**Computed shear modulus and elastic constant C13 for a set of crystals that contain indium**

The following table gives 16 crystals that contain indium together with their shear modulus and elastic constant C13, as obtained from r2SCAN calculations run in the unnamed plane-wave code.

\begin{tabular}{lrr}
\hline
crystal & shear modulus (GPa) & C13 (GPa) \\
\hline
In2HgTe4 (I-42m) & 14.12 & 19 \\
LiInTe2 (I-42d) & 11.80 & 22 \\
In4SbAs2P (P3m1) & 26.33 & 29 \\
LiIn2BiS2 (I-4m2) & 15.79 & 31 \\
Al3GaIn2As6 (P3m1) & 37.70 & 32 \\
In2CuBiSe2 (I-4m2) & 17.88 & 41 \\
In2CuAsSe2 (I-4m2) & 24.60 & 49 \\
In5As2P3 (I-4m2) & 32.00 & 50 \\
GaInP2 (P-4m2) & 43.49 & 57 \\
In6AsN5 (P31m) & 48.34 & 77 \\
Ga2InCuO4 (P-6m2) & 73.50 & 78 \\
Al2InN3 (P-3m1) & 160.83 & 84 \\
InCuO2 (R-3m) & 39.67 & 110 \\
ScInN2 (P3m1) & 47.43 & 115 \\
ScAlGaInO6 (R3) & 96.79 & 127 \\
ScAlIn2N4 (P-42m) & 62.39 & 133 \\
\hline
\end{tabular}

As a rule, though not without exceptions, the crystals whose shear modulus is higher also have a higher elastic constant C13. Not every pair follows this pattern. Compare In6AsN5 and InCuO2: In6AsN5 has the higher shear modulus, 48.34 GPa to 39.67 GPa, and still its elastic constant C13, 77 GPa, is lower than the 110 GPa of InCuO2.